### Density of states near the Fermi level and Fermi velocity of crystals of three elements

Using LDA (VWN) in FLEUR MaX-R8.1, we computed the density of states near the Fermi level and Fermi velocity of 8 crystals of three elements. The table summarizes what came out. Before these calculations, all structures had been relaxed with PBE. Do not count the mean atomic mass among the computed results. It is fixed by the formula.

<table>
<tr><th>crystal</th><th>structure</th><th>DOS within 0.2 eV of the Fermi level (states/eV per atom)</th><th>mean Fermi velocity (×10⁵ m/s)</th><th>mean atomic mass (u)</th></tr>
<tr><td>LiScSn</td><td>half-Heusler</td><td>0.2</td><td>3.6</td><td>56.9</td></tr>
<tr><td>HgSnSe2</td><td>R-3m</td><td>0.4</td><td>6.6</td><td>119.3</td></tr>
<tr><td>In2SbAs</td><td>P-4m2</td><td>0.4</td><td>9.3</td><td>106.6</td></tr>
<tr><td>AlTlNi2</td><td>P4/mmm</td><td>0.5</td><td>6.5</td><td>87.2</td></tr>
<tr><td>VCrP2</td><td>Imm2</td><td>0.6</td><td>2.8</td><td>41.2</td></tr>
<tr><td>Al2NiRh</td><td>P3m1</td><td>0.6</td><td>3.8</td><td>53.9</td></tr>
<tr><td>InCuTe2</td><td>C2/m</td><td>0.7</td><td>5.8</td><td>108.4</td></tr>
<tr><td>Li2LuMg</td><td>Heusler</td><td>1.2</td><td>3.0</td><td>53.3</td></tr>
</table>

The highest Fermi velocity in the table belongs to In2SbAs, and the lowest Fermi velocity belongs to VCrP2. The table shows a positive tendency between mean atomic mass and Fermi velocity. A higher mean atomic mass mostly comes with a higher Fermi velocity. A counterexample: LiScSn (mean atomic mass 56.9 u, Fermi velocity 3.6 ×10⁵ m/s) and Al2NiRh (mean atomic mass 53.9 u, Fermi velocity 3.8 ×10⁵ m/s). The mean atomic mass of LiScSn is higher, yet its Fermi velocity is lower. Compare In2SbAs (mean atomic mass 106.6 u) with InCuTe2 (mean atomic mass 108.4 u). The mean atomic mass is nearly the same, yet the Fermi velocity is 9.3 ×10⁵ m/s in one case and 5.8 ×10⁵ m/s in the other.